Each row of the table is one of 7 films with (11-20) faces. The columns give the ionisation energy, band gap and electron affinity. All entries were obtained with r2SCAN in VASP. Structures were not relaxed in this step. They had been relaxed beforehand with PBEsol.

| crystal | crystal structure | film | ionisation energy (eV) | band gap (eV) | electron affinity (eV) |
|---|---|---|---|---|---|
| AlInAsP(11-20) | R3m | 8.2 Å | 5.6 | 1.6 | 4.002 |
| K3Ag2Bi5S10(11-20) | – | 10 Å, Ag at the surface | 5.4 | 1.0 | 4.407 |
| Ga2In3As2P3(11-20) | R3m | 6.1 Å | 5.4 | 0.7 | 4.655 |
| SiGeSn2(11-20) | R3m | 4.2 Å, H-capped | 5.1 | 2.0 | 3.166 |
| HgGeS(11-20) | – | 9 Å, Ge at the surface | 5.0 | 0.7 | 4.297 |
| GaBSb2(11-20) | R3m | 8.0 Å | 4.8 | 0.4 | 4.363 |
| GeSn4Te5(11-20) | R-3m | 8.8 Å | 4.5 | 0.5 | 3.971 |

- The band gap ranges from 0.4 eV for GaBSb2(11-20) to 2.0 eV for SiGeSn2(11-20).
- The ionisation energy and the band gap tend to rise together. This holds for most, though not necessarily all, entries.
- K3Ag2Bi5S10(11-20) and SiGeSn2(11-20) go against this tendency. K3Ag2Bi5S10(11-20) has the higher ionisation energy, 5.4 eV against 5.1 eV. Yet its band gap is smaller, 1.0 eV against 2.0 eV.